Calculated maximum gap near the Fermi level and maximum atomic spin moment of point defects in crystals that contain fluorine

For 7 point defects in crystals that contain fluorine, the table reports the maximum gap near the Fermi level and maximum atomic spin moment. All entries come from PBE+D3(BJ) calculations that we run in CP2K 2026.2. The geometries stem from an earlier relaxation at the PBE level.

| crystal | crystal structure | defect | max. gap near the Fermi level (eV) | max. spin moment of an atom (μB) |
|---|---|---|---|---|
| CsCdF3 | cubic perovskite | Cd vacancy, cell of 34 atoms | 3.7 | 0.126 |
| KAgGeF6 | F-43m | In-doped, cell of 36 atoms | 2.0 | 0.243 |
| CdSnF6 | R-3 | Sb-doped, +3% biaxial strain in the (0001) plane, cell of 32 atoms | 2.7 | 0.610 |
| BaClF | P4/nmm | H interstitial, cell of 25 atoms | 2.0 | 0.847 |
| KAlF4 | I-4m2 | Pb-doped, cell of 48 atoms | 5.3 | 0.916 |
| MgF2 | P4_2/mnm | S-doped, +1.5% biaxial strain in the (001) plane, cell of 24 atoms | 3.3 | 0.969 |
| CaMgF4 | Cmmm | Sb-doped, cell of 24 atoms | 2.6 | 0.998 |

The maximum atomic spin moment and the maximum gap near the Fermi level show no clear relation in this table.